Crystals that contain sodium: minimum direct gap and effective hole mass

Using VASP and mBJ, the minimum direct gap and effective hole mass were calculated for 13 crystals that contain sodium, as listed in the table below. All calculations start from structures that had already been relaxed with r2SCAN. The column for the mean atomic mass is taken from the formula rather than from the calculations.

```
crystal                minimum direct gap (eV)  hole mass (mₑ)  mean atomic mass (u)
NaLaPb2O6 (I-42m)                        0.709             0.7                 67.23
NaAg7O4 (R-3m)                           1.065             0.8                 70.17
NaAuTe4 (P2/c)                           1.082             0.7                121.73
Na4HgAs2 (R-3m)                          1.806             1.0                 63.20
NaPb2BiO6 (P4mm)                         1.830             1.9                 74.24
NaZn2AlTe4 (I-42m)                       2.277             0.5                 86.39
Na3SbSeS3 (R3m)                          2.647             1.2                 45.74
NaLiY2S4 (Cm)                            2.657             0.8                 42.00
NaCdAgSiS4 (I-4)                         3.096             1.8                 49.95
Na2Zn2O3 (P2_1/c)                        3.212             1.3                 32.11
NaCoO2 (R-3m)                            4.126             3.6                 28.48
Na2La2Si3O10 (I4/mmm)                    4.194             1.2                 33.41
NaLaHf2O6 (I-42m)                        4.237             1.6                 61.49
```

In general, where the mean atomic mass is higher, the minimum direct gap is smaller, with some exceptions. NaZn2AlTe4 and NaLaPb2O6 go against this: NaZn2AlTe4 has a mean atomic mass of 86.39 u and NaLaPb2O6 one of 67.23 u, but the minimum direct gap is 2.277 eV for NaZn2AlTe4 and 0.709 eV for NaLaPb2O6, so that of NaZn2AlTe4 is larger. NaLaHf2O6 has the largest minimum direct gap in the table, at 4.237 eV, and NaLaPb2O6 the smallest, at 0.709 eV.